**Degree of spin polarisation near the Fermi level and density of crystals of three elements**

We calculated the degree of spin polarisation near the Fermi level and density of 13 crystals of three elements with WC in SIESTA. The results are collected in the table below.

| crystal | structure | degree of spin polarisation (%) | density (g/cm³) |
|---|---|---|---|
| MnFePt2 | I-4m2 | 54.1 | 15.01 |
| MnTlNi2 | Heusler | 33.8 | 11.38 |
| RuPbO3 | R3m | 5.2 | 9.57 |
| Co3SnC | Pm-3m | 12.6 | 9.20 |
| VWO4 | Cmmm | 33.8 | 7.88 |
| LaCoO3 | cubic perovskite | 81.0 | 7.49 |
| LaMnO3 | cubic perovskite | 26.9 | 7.03 |
| CaMn2Bi2 | P-3m1 | 56.4 | 6.90 |
| AlFe3C | Pm-3m | 62.0 | 6.64 |
| SrRuO3 | cubic perovskite | 9.1 | 6.51 |
| BeCo3O4 | I-42m | 52.2 | 5.32 |
| NbVO4 | Cmmm | 83.0 | 5.31 |
| FeHS2 | Pnnm | 6.8 | 4.32 |

NbVO4 has the highest degree of spin polarisation near the Fermi level, 83.0 %. RuPbO3 has the lowest, 5.2 %. In this table, the degree of spin polarisation near the Fermi level and the density show no clear relation.